We calculate the minimum direct gap, effective electron mass and density of 14 crystals of space group R3m that contain nitrogen with r2SCAN, using the unnamed plane-wave code, and collect the results in the table below.

| crystal | minimum direct gap (eV) | electron mass (mₑ) | density (g/cm³) |
|---|---|---|---|
| Lu2YAlN4 | 1.54 | 0.246 | 8.753 |
| SiGe4SnN8 | 2.06 | 0.403 | 6.413 |
| YAlGa2N4 | 1.81 | 0.385 | 6.222 |
| Y2ScInN4 | 1.88 | 0.403 | 6.141 |
| Y2ScGaN4 | 1.77 | 0.333 | 5.796 |
| Sc3GaInN5 | 2.12 | 0.563 | 5.762 |
| YSc5In2N8 | 1.67 | 0.493 | 5.627 |
| YSc3GaN5 | 1.61 | 0.328 | 5.201 |
| Y2ScAlN4 | 1.58 | 0.281 | 5.196 |
| YSc2AlN4 | 1.75 | 0.295 | 4.770 |
| Al2InB2N5 | 1.36 | 0.497 | 4.526 |
| MgGeN2 | 0.65 | 0.159 | 4.350 |
| AlGa4P4N | 0.60 | 0.173 | 4.043 |
| Al5As2P2N | 0.42 | 0.199 | 3.108 |

As the density rises, the minimum direct gap tends to rise too. The tendency breaks for Lu2YAlN4 and Sc3GaInN5. With 8.753 g/cm³ against 5.762 g/cm³, the density of Lu2YAlN4 is higher, yet its minimum direct gap (1.54 eV) is smaller than that of Sc3GaInN5 (2.12 eV). Only one element changes in Y2ScAlN4 5.196 g/cm³, Y2ScGaN4 5.796 g/cm³, Y2ScInN4 6.141 g/cm³, moving down its group, and each step raises the density. The density is highest for Lu2YAlN4, at 8.753 g/cm³, and lowest for Al5As2P2N, at 3.108 g/cm³.